**Effective hole mass and in-plane Young's modulus for a set of single layers: calculated values**

The following table contains 14 single layers. For each, the effective hole mass and in-plane Young's modulus were computed with PBEsol in GPAW 26.7.0.

| crystal | hole mass (mₑ) | in-plane Young's modulus (N/m) |
|---|---|---|
| CsF | 1.286 | 25.35 |
| CdCl2 | 1.004 | 27.11 |
| Pb2SeS | 0.132 | 44.74 |
| In2TeSe | 0.212 | 46.70 |
| ZnSnSe2 | 0.227 | 49.34 |
| Bi2Te3 | 0.349 | 52.26 |
| PbClF | 0.889 | 52.49 |
| PbS | 0.153 | 54.88 |
| SnSe2 | 0.341 | 60.98 |
| Bi2S3 | 0.570 | 69.10 |
| SnBi2Te4 | 0.187 | 72.00 |
| PtSnS4 | 0.459 | 79.72 |
| GeSb2Te4 | 0.228 | 87.90 |
| HfO2 | 1.607 | 162.59 |

The effective hole mass and the in-plane Young's modulus do not appear to be related in any systematic way here. The largest effective hole mass in the table belongs to HfO2 (1.607 mₑ), the smallest to Pb2SeS (0.132 mₑ).